Crystals that contain oxygen: volume per atom and Debye temperature

This table lists volume per atom and Debye temperature for 8 crystals that contain oxygen. All values were calculated with SevenNet-0 in SevenNet 0.13.0. Not every crystal listed here is known to be synthesizable. Some are hypothetical.

```
crystal	volume per atom (Å³)	elastic Debye temperature (K)
HfSi2GeO8 (P-1)	9.517	710.33
Nb2GeO6 (P-3m1)	11.098	547.40
AlGaCu2O4 (P-3m1)	10.791	484.83
YTaO4 (P2_1)	12.251	449.50
YTi2CuO6 (Pmn2_1)	11.572	431.68
YMn2O4 (C2/c)	13.446	425.73
LaYNb2O8 (C2)	13.570	365.36
Mg2ZnCd2O5 (Cm)	14.064	356.34
```

The volumes per atom mostly run against the Debye temperatures. A crystal with a higher Debye temperature usually has a smaller volume per atom. Compare Nb2GeO6 with AlGaCu2O4. The Debye temperature of Nb2GeO6, 547.40 K, is higher than the 484.83 K of AlGaCu2O4. The volume per atom of Nb2GeO6, 11.098 Å³, is larger than the 10.791 Å³ of AlGaCu2O4. This goes against the tendency.

The 4 crystals that contain yttrium have a mean Debye temperature of 418.07 K. The others have a mean of 524.73 K. The Debye temperature ranges from 356.34 K for Mg2ZnCd2O5 to 710.33 K for HfSi2GeO8.